Films with (110) faces and their ionisation energy, minimum direct gap and electron affinity

Each row is one of 7 films with (110) faces, and the columns give its ionisation energy, minimum direct gap and electron affinity as calculated with rev-vdW-DF2 using VASP. The structures used here come from an earlier relaxation with r2SCAN, a different method.

```
crystal,crystal structure,film,ionisation energy (eV),minimum direct gap (eV),electron affinity (eV)
ThCl4(110),I4_1/amd,17.9 Å,8.3,3.6,4.7
Zn3SO2(110),Cmc2_1,15.3 Å,6.5,1.6,4.9
AgGaS2(110),I-42d,10.0 Å,6.1,1.7,4.5
InAgSe2(110),I-42d,6.4 Å,5.8,1.3,4.5
BP(110),zinc blende,20.8 Å,5.7,1.4,5.3
MgGeP2(110),I-42d,8.2 Å,5.5,1.1,4.5
InSb(110),zinc blende,13.8 Å,4.7,0.4,4.3
```

There is a clear tendency in the table. Crystals whose ionisation energy is higher usually have a minimum direct gap that is larger. One pair that goes against it is Zn3SO2(110) (ionisation energy 6.5 eV, minimum direct gap 1.6 eV) and AgGaS2(110) (ionisation energy 6.1 eV, minimum direct gap 1.7 eV). Zn3SO2(110) has the higher ionisation energy, yet its minimum direct gap is smaller.